We calculated the densities of states near the Fermi level of 17 crystals of four elements with PBEsol, using GPAW 26.7.0, and the results are given below. The mean atomic mass came from the formula, not from the calculations.

| crystal | DOS within 0.2 eV of the Fermi level (states/eV per atom) | mean atomic mass (u) |
|---|---|---|
| FeCoCuPd (Pmmm) | 0.81 | 71 |
| TiTaCN (Pmm2) | 0.80 | 64 |
| Ta2CoCuSn2 (P3m1) | 0.74 | 120 |
| NaLiFe2As2 (P4mm) | 0.56 | 49 |
| InNi2BiO6 (R3) | 0.48 | 54 |
| CaZn2BiSb (Pmmm) | 0.40 | 100 |
| Ta2NbW2C5 (C2/m) | 0.39 | 88 |
| SrHfZn4Sb4 (P2/m) | 0.39 | 101 |
| Zr2HfNbN4 (Cmmm) | 0.37 | 64 |
| Co2NiPbO4 (P2/m) | 0.36 | 56 |
| ZrHfNb2N4 (P2/m) | 0.35 | 64 |
| TiTaAl3Ni3 (R3m) | 0.32 | 61 |
| In3Au3P2N2 (P4mm) | 0.31 | 103 |
| ZrZn4Bi2P2 (P4/mmm) | 0.28 | 93 |
| AlInB2Sb4 (Cm) | 0.13 | 81 |
| BaAlAuH6 (F-43m) | 0.13 | 41 |
| GaB3Sb2As2 (P3m1) | 0.06 | 62 |

- The lowest density of states near the Fermi level in the table belonged to GaB3Sb2As2 (0.06 states/eV per atom), the highest to FeCoCuPd (0.81 states/eV per atom).
- No clear relation between density of states near the Fermi level and mean atomic mass showed up in this table.
- Across the table, the 3 crystals that contain cobalt had a mean density of states near the Fermi level of 0.64 states/eV per atom, and the others one of 0.35 states/eV per atom.